### Longitudinal speed of sound, Debye temperature and Young's modulus across crystals that contain magnesium

I ran PET-OMat-S calculations in UPET 0.3.1 for 9 crystals that contain magnesium, and the table collects the resulting longitudinal speed of sound, Debye temperature and Young's modulus.

| crystal | longitudinal speed of sound (km/s) | elastic Debye temperature (K) | Young's modulus (GPa) |
|---|---|---|---|
| MgSnSe3 (R-3) | 3.965 | 225.70 | 52 |
| Mg4CdSe4S (Imm2) | 4.421 | 239.49 | 43 |
| NaLiMgMn3O8 (R3m) | 6.590 | 547.58 | 129 |
| Mg3Zn2BeCd2S8 (Cmm2) | 5.330 | 326.12 | 65 |
| MgZn3Se4 (Pm-3m) | 4.651 | 314.07 | 95 |
| Mg5HgS6 (P3m1) | 5.099 | 287.70 | 49 |
| Li2MgBi (P4/mmm) | 3.599 | 262.88 | 57 |
| MgZnSiGeN4 (P1) | 8.119 | 690.48 | 249 |
| MgZn3Ge2Sn2N8 (P1) | 6.409 | 507.87 | 189 |

Of all the entries, MgZnSiGeN4 comes out with the highest Young's modulus (249 GPa) and Mg4CdSe4S with the lowest (43 GPa). The Young's modulus and the Debye temperature broadly move together here. A higher Young's modulus usually means a higher Debye temperature, though not in every case.

An example that does not fit is MgSnSe3 against Mg4CdSe4S: 52 GPa against 43 GPa in Young's modulus, but 225.70 K against 239.49 K in Debye temperature, so the Debye temperature of MgSnSe3 is lower. Splitting the table helps here: the 4 crystals that contain zinc average 150 GPa in Young's modulus, the others 66 GPa.